Here we give calculated surface energy and density of states near the Fermi level for 8 films with (11-20) faces. All values come from r2SCAN runs in VASP 6.6.1.

| crystal | crystal structure | film | surface energy (J/m²) | DOS within 0.2 eV of the Fermi level (states/eV per atom) |
|---|---|---|---|---|
| Ag(11-20) | R-3m | 7.1 Å | 1.053 | 0.3 |
| ThLuAl6(11-20) | P-6m2 | 12.6 Å | 1.394 | 0.4 |
| ZrTiN2(11-20) | P-6m2 | 7.6 Å | 2.570 | 0.4 |
| HfP(11-20) | P6_3/mmc | 7.3 Å | 1.818 | 0.5 |
| Sc3S2(11-20) | R-3m | 7.1 Å | 1.235 | 0.8 |
| ThAg2(11-20) | P6/mmm | 7.2 Å | 1.372 | 1.1 |
| LaHg2(11-20) | P6/mmm | 5.0 Å | 0.844 | 1.3 |
| Zr2S(11-20) | CdI2 type | 3.5 Å | 1.688 | 1.6 |

Comparing density of states near the Fermi level with surface energy across the table reveals no clear pattern. Of all entries, Zr2S(11-20) has the highest density of states near the Fermi level, at 1.6 states/eV per atom, and Ag(11-20) the lowest, at 0.3 states/eV per atom.